**Calculated distance to the site's neighbours, change in volume per atom, maximum atomic spin moment and gap between filled and empty levels of point defects in crystals that contain oxygen**

We calculated the distance to the site's neighbours, change in volume per atom, maximum atomic spin moment and gap between filled and empty levels of 9 point defects in crystals that contain oxygen with r2SCAN in the unnamed code. The results are collected in the table below.

| crystal | crystal structure | defect | mean distance to neighbours (Å) | change in volume (%) | max. spin moment of an atom (μB) | gap between filled and empty levels (eV) |
|---|---|---|---|---|---|---|
| SiO2 | C2/c | Yb-doped, cell of 24 atoms | 2.0651 | 12.3 | 1.1 | 0.243 |
| WO3 | P4/ncc | 25% Er | 2.1145 | 9.4 | 3.3 | 0.000 |
| SrTiO3 | cubic perovskite | Gd-doped, cell of 40 atoms | 2.1159 | 4.5 | 6.5 | 0.000 |
| LiNbO3 | R3c | Gd-doped, cell of 40 atoms | 2.2252 | 2.9 | 6.7 | 0.000 |
| SrCaO4 | C2 | La-doped, cell of 54 atoms | 2.4826 | 1.5 | 0.5 | 1.870 |
| ZrO2 | P2_1/c | Zn-doped, cell of 24 atoms | 2.1995 | -0.2 | 0.7 | 0.341 |
| Li2TaNbO6 | R3 | Ti-doped, cell of 40 atoms | 1.9753 | -0.5 | 0.2 | 0.000 |
| GdBi2ClO4 | P4/mmm | 12.5% Sn, −3% biaxial strain in the (001) plane | 2.0848 | -0.6 | 6.9 | 0.943 |
| BiFeO3 | R3c | Be-doped, cell of 40 atoms | 2.1777 | -1.2 | 3.7 | 0.000 |

There is no clear trend linking the gap between filled and empty levels to the maximum atomic spin moment in this set of crystals. Among these crystals, the maximum atomic spin moment ranges from 0.2 μB for Ti-doped Li2TaNbO6 to 6.9 μB for GdBi2ClO4 with 12.5% Sn.